Listed below are 13 crystals that contain tungsten together with their mean nearest-neighbour distance, density and formation energy. These quantities were computed at the RPBE level, and SIESTA 5.4.2 was used for all calculations.

| crystal | structure | mean nearest-neighbour distance (Å) | density (g/cm³) | formation energy (eV/atom) |
|---|---|---|---|---|
| ReW3 | Pm-3n | 2.6067 | 18.9 | 0.028 |
| ReW2Mo | Ama2 | 2.5981 | 16.7 | 0.016 |
| TaRhW2 | P4/mmm | 2.7107 | 16.4 | 0.032 |
| HfW2 | cubic Laves | 2.8670 | 16.1 | −0.166 |
| TiCuIrW | P4mm | 2.6230 | 13.5 | −0.081 |
| VW2N3 | P-6m2 | 2.1615 | 12.7 | −0.509 |
| Ta2WGe6 | C222 | 2.6898 | 10.9 | −0.011 |
| Ti2VW2N5 | I4mm | 2.1079 | 9.8 | −0.896 |
| Hf3WO8 | Cmmm | 2.0675 | 9.2 | −2.833 |
| HfWO5 | Pm | 1.9097 | 7.4 | −2.596 |
| HfWO5 | Pmn2_1 | 1.9091 | 7.1 | −2.524 |
| W2MoO9 | P4/mmm | 1.9200 | 5.9 | −2.040 |
| TiWO5 | Pm | 1.8725 | 5.4 | −2.413 |

Among the crystals considered, HfW2 has the largest mean nearest-neighbour distance, at 2.8670 Å, while the smallest mean nearest-neighbour distance, 1.8725 Å, is obtained for TiWO5. On the whole, crystals with a larger mean nearest-neighbour distance are found to have a higher density.

An exception is found for HfW2 and ReW3. The mean nearest-neighbour distance of HfW2 is larger (2.8670 Å against 2.6067 Å), yet its density is lower (16.1 g/cm³ against 18.9 g/cm³). Nearly the same mean nearest-neighbour distance is calculated for TaRhW2 (2.7107 Å) and Ta2WGe6 (2.6898 Å), while the values of the density, 16.4 g/cm³ and 10.9 g/cm³, are clearly different. As is common for RPBE, the calculated volumes tend to be slightly too large and the densities slightly too low.